## Films with (100) faces and their calculated ionisation energy, minimum direct gap and electron affinity

For 8 films with (100) faces, the ionisation energy, minimum direct gap and electron affinity were calculated with LDA, using GPAW 26.7.0, and are collected in the table that follows. It should be mentioned that the crystal structures had been relaxed with r2SCAN before these values were calculated.

```
crystal        crystal structure             film  ionisation energy (eV)  minimum direct gap (eV)  electron affinity (eV)
Si2Sn(100)                 I-4m2  6.1 Å, H-capped                    4.71                    0.911                   3.796
Pb2SeS(100)               P4/nmm            8.6 Å                    4.79                    1.124                   3.750
HfSnO4(100)                 Cmmm           13.5 Å                    7.80                    1.505                   6.349
BSbO4(100)                   I-4           12.0 Å                    6.64                    2.437                   4.392
TlS(100)                  I4/mcm            7.7 Å                    5.94                    1.326                   4.615
Ga3Sb2As(100)              I-4m2            4.2 Å                    5.02                    0.717                   4.308
SiO2(100)                 C222_1            4.3 Å                    8.37                    6.034                   2.339
GeSnO4(100)              P-42_1m            4.6 Å                    8.50                    2.570                   6.060
```

The ionisation energy ranges from 4.71 eV for Si2Sn(100) to 8.50 eV for GeSnO4(100). On the whole, crystals with a larger minimum direct gap also have a higher ionisation energy. Consider, as a counterexample, Si2Sn(100) and Ga3Sb2As(100). The minimum direct gap is 0.911 eV for Si2Sn(100) and 0.717 eV for Ga3Sb2As(100), whereas the ionisation energy is 4.71 eV and 5.02 eV, so the ionisation energy of Si2Sn(100) is lower despite its larger minimum direct gap.